The values of mean nearest-neighbour distance and minimum direct gap below were calculated, not measured. They cover 11 crystals of space group I4/mcm that contain fluorine and were obtained with PBEsol in VASP. The mean atomic mass is not a result of the calculations. It follows from the formula.

```
crystal   mean atomic mass (u)  mean nearest-neighbour distance (Å)  minimum direct gap (eV)
LiHF2                     11.5                               1.4145                     8.05
NaHF2                     15.5                               1.4694                     6.95
KHF2                      19.5                               1.5453                     7.12
Na3SeO4F                  25.7                               2.0030                     3.54
K3SeO4F                   31.0                               2.1282                     4.07
KBrF4                     32.5                               2.0546                     3.25
KAgF4                     37.2                               2.0460                     1.87
CsHF2                     43.0                               1.6267                     6.57
AlTlF4                    51.2                               1.9859                     4.12
KAuF4                     52.0                               2.0629                     2.37
Tl3SeO4F                  86.1                               2.1606                     2.69
```

Where the mean nearest-neighbour distance is larger, the minimum direct gap is usually smaller. The tendency does not hold for K3SeO4F and KAgF4. K3SeO4F has a larger mean nearest-neighbour distance (2.1282 Å vs. 2.0460 Å). Its minimum direct gap is nonetheless larger (4.07 eV vs. 1.87 eV). The mean nearest-neighbour distance increases steadily along LiHF2 1.4145 Å, NaHF2 1.4694 Å, KHF2 1.5453 Å. Only one element changes, going down its group.